# Table of elastic constant C44 and lattice parameter a for crystals with the cubic perovskite structure

The 10 crystals with the cubic perovskite structure in the table come with their elastic constant C44 and lattice parameter a. These are PBE results from GPAW.

```json
[
  {"crystal": "BaNbO3", "C44 (GPa)": 81.69, "a (Å)": 4.1201},
  {"crystal": "CaMoO3", "C44 (GPa)": 39.54, "a (Å)": 3.9513},
  {"crystal": "BaTiO3", "C44 (GPa)": 119.86, "a (Å)": 4.0293},
  {"crystal": "BaTaO3", "C44 (GPa)": 76.94, "a (Å)": 4.1264},
  {"crystal": "KCdF3", "C44 (GPa)": 13.93, "a (Å)": 4.4534},
  {"crystal": "TlPbI3", "C44 (GPa)": 1.90, "a (Å)": 6.3403},
  {"crystal": "CsCdCl3", "C44 (GPa)": 12.77, "a (Å)": 5.3150},
  {"crystal": "RbCdCl3", "C44 (GPa)": 10.85, "a (Å)": 5.2691},
  {"crystal": "YAlO3", "C44 (GPa)": 144.11, "a (Å)": 3.7181},
  {"crystal": "MgSnO3", "C44 (GPa)": 53.71, "a (Å)": 4.0152}
]
```

- Where the lattice parameter a is larger, the elastic constant C44 is usually lower.
- BaNbO3 and CaMoO3 go against this tendency. BaNbO3 has the larger lattice parameter a (4.1201 Å against 3.9513 Å), but its elastic constant C44 is higher (81.69 GPa against 39.54 GPa).
- The highest elastic constant C44 in the table belongs to YAlO3, at 144.11 GPa. The lowest belongs to TlPbI3, at 1.90 GPa.
- 6 crystals in the table contain oxygen. Their mean elastic constant C44 is 85.97 GPa, compared with 9.86 GPa for the remaining ones.
- CaMoO3 and BaTiO3 have nearly the same lattice parameter a, 3.9513 Å and 4.0293 Å. Their elastic constant C44 differs clearly: 39.54 GPa against 119.86 GPa.